This table covers 14 crystals of space group I4/m that contain nitrogen. Their elastic constant C44 and lattice parameter a were obtained from calculations with PET-OMat-S in UPET.

```
crystal  C44 (GPa)  a (Å)
Sc4AlN5     164.98  7.011
LuSc4N5     154.14  7.220
YSc4N5      148.75  7.271
Sc4GaN5     147.66  7.070
Sc4InN5     143.90  7.206
HfTi4N5     128.36  6.835
Ti4NbN5     126.90  6.795
Hf5CN4      125.25  7.214
ZrTi4N5     124.07  6.850
Zr5CN4      120.20  7.307
HfV4N5      107.80  6.785
Nb4CN4      105.59  7.043
Zr4HfN5     102.52  7.249
Nb5CN4       88.72  7.101
```

The lattice parameter a is largest for Zr5CN4, with 7.307 Å, and smallest for HfV4N5, with 6.785 Å. No consistent trend connects the elastic constant C44 with the lattice parameter a in this table. A mean lattice parameter a of 6.827 Å applies to the 3 crystals that contain titanium, while the rest average 7.134 Å.